PBEsol calculations performed in VASP 6.6.1 provide the density and volume per atom of the 11 crystals of space group Cmmm collected here. Unlike the other columns, the mean atomic mass is determined by the formula alone and was not calculated.

| crystal | density (g/cm³) | mean atomic mass (u) | volume per atom (Å³) |
|---|---|---|---|
| Hg2SnPb | 11.6 | 182 | 26.060 |
| CrPt5 | 19.5 | 171 | 14.573 |
| MnPd5 | 11.3 | 98 | 14.380 |
| NiAg | 10.1 | 83 | 13.676 |
| Cu3Ru | 10.1 | 73 | 12.025 |
| NbWS4 | 5.9 | 67 | 18.843 |
| ZrTiNi8As4 | 8.5 | 65 | 12.738 |
| Cr3Mo | 8.5 | 63 | 12.299 |
| YGa7N8 | 7.1 | 43 | 10.078 |
| SiSn3O8 | 6.4 | 43 | 11.018 |
| MgZn3O4 | 6.1 | 36 | 9.658 |

The volume per atom ranges from 9.658 Å³ for MgZn3O4 to 26.060 Å³ for Hg2SnPb. A higher mean atomic mass is, for most entries, accompanied by a larger volume per atom. This does not apply to every pair. MnPd5 has a higher mean atomic mass than NbWS4 (98 u and 67 u) and nevertheless a smaller volume per atom (14.380 Å³ and 18.843 Å³). Likewise, Cu3Ru combines a higher mean atomic mass than ZrTiNi8As4 (73 u versus 65 u) with a smaller volume per atom (12.025 Å³ versus 12.738 Å³).